## Values of mean nearest-neighbour distance and density across crystals that contain phosphorus

We report the calculated mean nearest-neighbour distance and density of 7 crystals that contain phosphorus. All values come from PET-OMat-S runs in UPET.

```
crystal            mean nearest-neighbour distance (Å)  density (g/cm³)
FeIrP (Amm2)                                    2.2536           12.043
Fe2Ni2AsP (R-3m)                                2.2705            7.404
Cu3PTe4 (I-42m)                                 2.5603            5.812
ThY3P8 (Pm)                                     2.6815            5.237
Ga5InSbAs2P3 (Pm)                               2.4431            4.740
Ga2In2AsP3 (Pmm2)                               2.4623            4.588
K4HgP2 (R-3m)                                   2.9339            2.717
```

With 12.043 g/cm³, FeIrP shows the highest density. K4HgP2 shows the lowest, with 2.717 g/cm³. Crystals with a larger mean nearest-neighbour distance tend to have a lower density. The trend does not hold for Cu3PTe4 and Ga5InSbAs2P3. Although the mean nearest-neighbour distance of Cu3PTe4 is larger (2.5603 Å versus 2.4431 Å), its density, 5.812 g/cm³, is higher than that of Ga5InSbAs2P3, 4.740 g/cm³.